## Calculated values: maximum zone-centre phonon frequency without LO shift, formation energy and longitudinal speed of sound of crystals that contain tin

The table lists the calculated maximum zone-centre phonon frequency without LO shift, formation energy and longitudinal speed of sound of 14 crystals that contain tin, obtained with MACE-MPA-0 in MACE. The calculations leave open whether all of these crystals can be made, and some of them exist only on paper.

| crystal | structure | max. phonon at Γ, no LO shift (cm⁻¹) | formation energy (eV/atom) | longitudinal speed of sound (km/s) |
|---|---|---|---|---|
| Si4SnC5 | Imm2 | 813.7 | -0.0242 | 9.467 |
| SiGe2SnO8 | P2/m | 806.9 | -1.9749 | 8.059 |
| Hf2Ge3SnO9 | P3m1 | 705.3 | -2.2646 | 5.073 |
| Mg2GeSn2O8 | C2/m | 691.7 | -2.0499 | 6.298 |
| Li4SnO4 | P-1 | 648.4 | -1.9403 | 5.992 |
| ZrHfSnO6 | P3m1 | 600.4 | -2.9004 | 6.777 |
| NiCu2Sn | Cmcm | 205.8 | -0.0654 | 4.460 |
| CuPdSn2 | P3m1 | 197.6 | -0.2665 | 3.647 |
| CuPdSn2 | P-3m1 | 197.5 | -0.2701 | 3.629 |
| MgSnS2 | P4/mmm | 181.6 | -0.7853 | 4.652 |
| Sn2SeS | R-3m | 180.6 | -0.4166 | 3.765 |
| NiAuSnBi | P3m1 | 176.5 | -0.1398 | 3.294 |
| CoRuSn4 | P4/mmm | 169.2 | -0.0950 | 3.958 |
| HfAg5Sn2 | Pmm2 | 148.2 | -0.0289 | 3.164 |

In the table, the highest longitudinal speed of sound belongs to Si4SnC5 (9.467 km/s) and the lowest longitudinal speed of sound to HfAg5Sn2 (3.164 km/s). In general, the maximum zone-centre phonon frequency without LO shift is higher for crystals whose longitudinal speed of sound is higher. Compared with Hf2Ge3SnO9, ZrHfSnO6 has the higher longitudinal speed of sound (6.777 km/s against 5.073 km/s), yet its maximum zone-centre phonon frequency without LO shift is lower, at 600.4 cm⁻¹ against 705.3 cm⁻¹. Crystals that contain oxygen (5 in the table) average 6.440 km/s in longitudinal speed of sound, the others 4.448 km/s.